Calculated minimum direct gaps for crystals that contain silver

The minimum direct gaps of 6 crystals that contain silver were computed at the LAK level with VASP 6.6.1. The table below collects the results. All structures used here had been relaxed beforehand with PBE+D3(BJ). The mean atomic mass was not a result of the calculations. It followed directly from the formula.

<table>
<tr><th>crystal</th><th>minimum direct gap (eV)</th><th>mean atomic mass (u)</th></tr>
<tr><td>AgSbH4O4 (P2/m)</td><td>1.555</td><td>29.8</td></tr>
<tr><td>AgBiH4O4 (P2/m)</td><td>1.448</td><td>38.5</td></tr>
<tr><td>InAgCl4 (C2/m)</td><td>2.510</td><td>60.7</td></tr>
<tr><td>AgNO2 (Imm2)</td><td>2.099</td><td>38.5</td></tr>
<tr><td>GaAgH4O4 (P2/m)</td><td>1.558</td><td>24.6</td></tr>
<tr><td>InAgNCl (R3m)</td><td>0.253</td><td>68.0</td></tr>
</table>

In these results, minimum direct gap and mean atomic mass did not appear to be related in any clear way. At 2.510 eV, InAgCl4 showed the largest minimum direct gap of the table. InAgNCl showed the smallest minimum direct gap, at 0.253 eV.